This table collects calculated density of states near the Fermi level, formation energy and Fermi velocity for 12 crystals of space group Cmmm. All values come from LAK calculations carried out in VASP 6.6.1.

| crystal | DOS within 0.2 eV of the Fermi level (states/eV per atom) | formation energy (eV/atom) | mean Fermi velocity (×10⁵ m/s) |
|---|---|---|---|
| V3Ga | 0.869 | -0.1379 | 3.2 |
| TiVSi2 | 0.601 | -0.3321 | 3.6 |
| VAl | 0.609 | -0.3227 | 4.0 |
| TaCo2Mo | 0.890 | 0.2631 | 4.1 |
| NbCo2Mo | 0.919 | 0.2901 | 4.2 |
| TiMo | 1.170 | -0.0413 | 4.3 |
| Ta3Ga | 0.718 | -0.1108 | 4.4 |
| TiTaSi2 | 0.474 | -0.2886 | 4.7 |
| VMo | 0.946 | -0.0882 | 4.8 |
| ZrSi | 0.387 | -0.4643 | 5.0 |
| HfSi | 0.422 | -0.3350 | 5.7 |
| TaW3 | 0.368 | -0.0417 | 7.0 |

As a rule, though not without exceptions, the crystals whose formation energy is higher also have the higher density of states near the Fermi level. The tendency does not hold for TaW3 and VAl. With a formation energy of -0.0417 eV/atom, TaW3 exceeds VAl (-0.3227 eV/atom), while its density of states near the Fermi level of 0.368 states/eV per atom is lower than the 0.609 states/eV per atom of VAl. TiMo and TaW3 have almost the same formation energy (-0.0413 eV/atom and -0.0417 eV/atom), but their densities of states near the Fermi level differ clearly: 1.170 states/eV per atom against 0.368 states/eV per atom.